# Table: effective hole mass and band gap for crystals that contain sulfur

In this table you will find 7 crystals that contain sulfur. I computed their effective hole mass and band gap with LDA, running Elk. I should add that the structures themselves were relaxed earlier with PBEsol, not with the method used for these values. The column with the mean atomic mass needs no calculation, since the formula already fixes it. With LDA, calculated band gaps tend to come out smaller than measured ones.

| crystal | hole mass (mₑ) | mean atomic mass (u) | band gap (eV) |
|---|---|---|---|
| Mg2SeS (P4/mmm) | 0.399 | 39.9 | 2.0 |
| Ca3SeS2 (P-6m2) | 0.664 | 43.9 | 1.7 |
| BaSr3S4 (Pm-3m) | 0.522 | 66.1 | 2.1 |
| CdS (wurtzite) | 0.287 | 72.2 | 0.9 |
| SrHfS3 (cubic perovskite) | 0.572 | 72.5 | 0.4 |
| Cd3PbSeS3 (P3m1) | 0.395 | 89.9 | 0.9 |
| Ba3SeS2 (P-6m2) | 1.729 | 92.5 | 1.9 |

Of the crystals in the table, Ba3SeS2 has the largest effective hole mass (1.729 mₑ) and CdS the smallest (0.287 mₑ). Here band gap and effective hole mass do not follow each other in any obvious way.